Crystals that contain titanium: volume per atom, formation energy and minimum optical phonon frequency from calculations

What you see in the table are the volume per atom, formation energy and minimum optical phonon frequency of 10 crystals that contain titanium, calculated with MACE-MPA-0 using MACE.

| crystal | volume per atom (Å³) | formation energy (eV/atom) | min. optical phonon at Γ (cm⁻¹) |
|---|---|---|---|
| HfTiFe2H2 (Amm2) | 10.2 | -0.275 | 97.6 |
| Hf2Ti2WN5 (Imm2) | 10.7 | -1.440 | -56.0 |
| LaTiAlSnO6 (F-43m) | 11.7 | -2.893 | -129.8 |
| Sr3HfTi2O9 (P-3m1) | 12.9 | -3.366 | -45.7 |
| TiFe3NiPt (Amm2) | 13.0 | -0.252 | 119.3 |
| MgTiO3 (P4mm) | 13.1 | -2.890 | 114.0 |
| TiRuPb4O8 (Cmmm) | 14.4 | -1.586 | -78.6 |
| ZrTi3Si4 (Pmm2) | 15.6 | -0.539 | 86.3 |
| TiAl (WC type) | 16.5 | -0.263 | 155.9 |
| TiFeSb (half-Heusler) | 17.4 | -0.396 | 105.0 |

The minimum optical phonon frequency is highest for TiAl (155.9 cm⁻¹) and lowest for LaTiAlSnO6 (-129.8 cm⁻¹). The formation energy and the minimum optical phonon frequency mostly go up together here. Where the formation energy is higher, the minimum optical phonon frequency is usually higher too.

One pair that breaks the pattern is ZrTi3Si4 and MgTiO3. The formation energy of ZrTi3Si4 is -0.539 eV/atom and that of MgTiO3 is -2.890 eV/atom, yet the minimum optical phonon frequency of ZrTi3Si4, 86.3 cm⁻¹, is lower than the 114.0 cm⁻¹ of MgTiO3. Take LaTiAlSnO6 and MgTiO3, with formation energy values of -2.893 eV/atom and -2.890 eV/atom. Those are nearly the same, but the minimum optical phonon frequency comes out as -129.8 cm⁻¹ for LaTiAlSnO6 and 114.0 cm⁻¹ for MgTiO3. Averaged over the 4 crystals that contain oxygen, the minimum optical phonon frequency is -35.0 cm⁻¹. Over the remaining crystals it is 84.7 cm⁻¹. One thing to watch for in this table: a negative frequency is how the code reports an imaginary one. If you see it, the structure isn't stable in this form.